### Calculated substitution energy and change in volume per atom of point defects in crystals that contain aluminium

We calculated the substitution energy and change in volume per atom of 10 point defects in crystals that contain aluminium. The calculations used PBE and were run in the unnamed code.

| crystal | crystal structure | defect | substitution energy (eV) | change in volume (%) |
|---|---|---|---|---|
| AlIr | P3m1 | Si-doped, −3% biaxial strain in the (0001) plane, cell of 32 atoms | 0.6 | -0.20 |
| Zn2Al5 | C2/m | Hg-doped, cell of 35 atoms | 0.5 | 1.51 |
| Ti2NbAlC2 | P3m1 | W-doped, cell of 48 atoms | 0.9 | -0.47 |
| Al4Cu3 | C2/m | Cd-doped, cell of 35 atoms | 0.7 | 1.11 |
| AlGa3In2As6 | P3m1 | Ge-doped, cell of 48 atoms | 1.3 | 0.46 |
| Al5Mo | R-3c | Cd-doped, cell of 36 atoms | 0.9 | 1.28 |
| AlIn5As6 | Cm | P-doped, cell of 24 atoms | 0.0 | -0.94 |
| AlAgSe2 | I2_12_12_1 | Pb-doped, −1.5% biaxial strain in the (100) plane, cell of 32 atoms | 1.4 | 2.89 |
| AlGa2N3 | R3 | Ge-doped, cell of 48 atoms | 2.5 | 0.86 |
| ScAl2In3N6 | P31m | Hg-doped, cell of 36 atoms | 3.3 | 0.42 |

In this table, the change in volume per atom and the substitution energy show no clear relation. Of all crystals in the table, Pb-doped AlAgSe2 has the largest change in volume per atom and P-doped AlIn5As6 the smallest. The 3 crystals that contain indium have a mean change in volume per atom of -0.02 %. The others have a mean of 1.00 %.

Each defect is neutral. Its energy is given for atoms exchanged with the pure elements.